For 6 crystals that contain oxygen we calculated the mean nearest-neighbour distance, density and band gap with r2SCAN+rVV10, running the unnamed code, and the results are summarised below.

```
crystal             mean nearest-neighbour distance (Å)  density (g/cm³)  band gap (eV)
Sc2Ge2O5 (P-3m1)                                  2.191             4.53           1.08
Cu2PbO2 (I4_1/amd)                                1.958             8.26           0.91
Zn4SiGeSn2O12 (R3)                                1.894             6.57           2.53
AuHO (Fddd)                                       1.860            10.76           0.00
Re3WO12 (Pmm2)                                    1.795             8.07           0.00
WMoO6 (Pmc2_1)                                    1.768             6.35           1.87
```

On the whole, the density is lower where the band gap is larger. Compare Zn4SiGeSn2O12 and Sc2Ge2O5: 2.53 eV against 1.08 eV for the band gap, but 6.57 g/cm³ against 4.53 g/cm³ for the density, so the density of Zn4SiGeSn2O12 is higher despite its larger band gap. At the top end, AuHO reaches a density of 10.76 g/cm³, and at the bottom end Sc2Ge2O5 has 4.53 g/cm³.